## Computed gap between filled and empty levels and maximum atomic spin moment for a set of arsenic vacancies

The table below collects the calculated gap between filled and empty levels and maximum atomic spin moment of 10 arsenic vacancies, obtained with HSE06 in VASP. Before these calculations, the structures were relaxed with another method, PBEsol.

| crystal | crystal structure | defect | gap between filled and empty levels (eV) | max. spin moment of an atom (μB) |
|---|---|---|---|---|
| Ga3AlAs4 | Amm2 | As vacancy (next to 2 Al and 2 Ga), cell of 31 atoms | 0.0 | 0.072 |
| Mg3As2 | P4_2/nmc | As vacancy (site 1 of 3), cell of 39 atoms | 0.2 | 0.032 |
| Al4Sb3As | Cm | As vacancy, cell of 31 atoms | 0.1 | 0.080 |
| InAs | zinc blende | As vacancy, cell of 31 atoms | 0.0 | 0.024 |
| Al2Ga2InAs5 | R3m | As vacancy (next to 1 Ga and 3 In), cell of 29 atoms | 0.0 | 0.129 |
| AlAs | wurtzite | As vacancy, cell of 35 atoms | 0.0 | 0.131 |
| Al6SbAs5 | P31m | As vacancy (site 1 of 2), cell of 35 atoms | 0.0 | 0.095 |
| Li6SbAs | R-3m | As vacancy, cell of 31 atoms | 0.0 | 0.021 |
| Al4AsP3 | Cm | As vacancy, cell of 31 atoms | 0.8 | 0.057 |
| Al2AsP | P-4m2 | As vacancy, cell of 63 atoms | 0.6 | 0.041 |

The maximum atomic spin moment ranges from 0.021 μB for the As vacancy in Li6SbAs to 0.131 μB for the As vacancy in AlAs. In this table the gap between filled and empty levels and the maximum atomic spin moment show no clear relation. The 7 crystals that contain aluminium have a mean maximum atomic spin moment of 0.086 μB, the others one of 0.026 μB.